Volume per atom and density of crystals with the zinc-blende structure

The table below gives the volume per atom and density of 13 crystals with the zinc-blende structure, calculated with PBE in the unnamed plane-wave code. The column for mean atomic mass follows from each formula alone and is independent of the calculations.

| crystal | volume per atom (Å³) | mean atomic mass (u) | density (g/cm³) |
|---|---|---|---|
| AuBi | 33.65 | 202.97 | 10.02 |
| HfW | 29.03 | 181.17 | 10.36 |
| AuSb | 30.11 | 159.37 | 8.79 |
| TaSb | 31.05 | 151.35 | 8.10 |
| AuAs | 24.91 | 135.95 | 9.06 |
| SiPb | 31.08 | 117.64 | 6.29 |
| BiN | 21.39 | 111.49 | 8.65 |
| SrTe | 52.18 | 107.61 | 3.42 |
| GeSe | 31.94 | 75.80 | 3.94 |
| InF | 27.12 | 66.91 | 4.10 |
| RuS | 17.59 | 66.56 | 6.29 |
| ZrB | 18.47 | 51.02 | 4.59 |
| BeAs | 17.31 | 41.97 | 4.03 |

The highest density in the table belongs to HfW (10.36 g/cm³). The lowest density belongs to SrTe (3.42 g/cm³). Taken as a whole, the table suggests that a higher density usually accompanies a higher mean atomic mass.

One departure from the trend involves SrTe and ZrB. The mean atomic mass is 107.61 u for SrTe and 51.02 u for ZrB, whereas the density is 3.42 g/cm³ and 4.59 g/cm³ respectively, so the density of SrTe is lower despite its higher mean atomic mass. The lower density of SrTe compared with ZrB, despite its heavier atoms, is explained by its volume per atom: 52.18 Å³, as opposed to 18.47 Å³. In the same way, although the mean atomic mass of GeSe (75.80 u) is higher than that of RuS (66.56 u), the density of GeSe (3.94 g/cm³) is lower than that of RuS (6.29 g/cm³). Volume per atom decides the comparison here. At 31.94 Å³ for GeSe and 17.59 Å³ for RuS, it more than offsets the heavier atoms of GeSe, which is why GeSe is less dense. Moving down the group within the series AuAs 9.06 g/cm³, AuSb 8.79 g/cm³, AuBi 10.02 g/cm³, the density goes up at some steps and down at others. The 3 crystals that contain gold have a mean density of 9.29 g/cm³, against 5.98 g/cm³ for the rest.